**Calculated distance to the site's neighbours, substitution energy and change in volume per atom of sulfur-doped crystals that contain nitrogen**

The 6 sulfur-doped crystals that contain nitrogen in the table were treated with MACE-MPA-0 in MACE, and their distance to the site's neighbours, substitution energy and change in volume per atom are given as calculated.

\begin{tabular}{lrrrrr}
\hline
crystal & crystal structure & defect & mean distance to neighbours (Å) & substitution energy (eV) & change in volume (\%) \\
\hline
B2PN & Cm & S-doped, cell of 24 atoms & 1.916 & 1.152 & 5.01 \\
B6PN5 & Cm & S-doped, cell of 36 atoms & 1.859 & 3.239 & 3.75 \\
BN & wurtzite & S-doped, cell of 72 atoms & 1.792 & 6.637 & 2.76 \\
ZrN & NiAs type & S-doped, cell of 36 atoms & 2.502 & 1.134 & 2.51 \\
Hf6CN5 & P-3m1 & S-doped, cell of 36 atoms & 2.470 & 1.950 & 2.29 \\
Al6P5N & P31m & S-doped, cell of 36 atoms & 2.429 & -0.879 & -0.30 \\
\hline
\end{tabular}

The lowest substitution energy, -0.879 eV, belongs to S-doped Al6P5N, and the highest, 6.637 eV, to S-doped BN. Crystals with a larger distance to the site's neighbours tend to have a lower substitution energy. One departure from this trend concerns S-doped ZrN and S-doped Al6P5N. Although the distance to the site's neighbours of S-doped ZrN is larger (2.502 Å versus 2.429 Å), its substitution energy is higher (1.134 eV versus -0.879 eV). Averaged over the 3 crystals that contain boron, the substitution energy is 3.676 eV, against 0.735 eV for the rest. All defects are taken as neutral, with energies for atoms exchanged with the pure elements.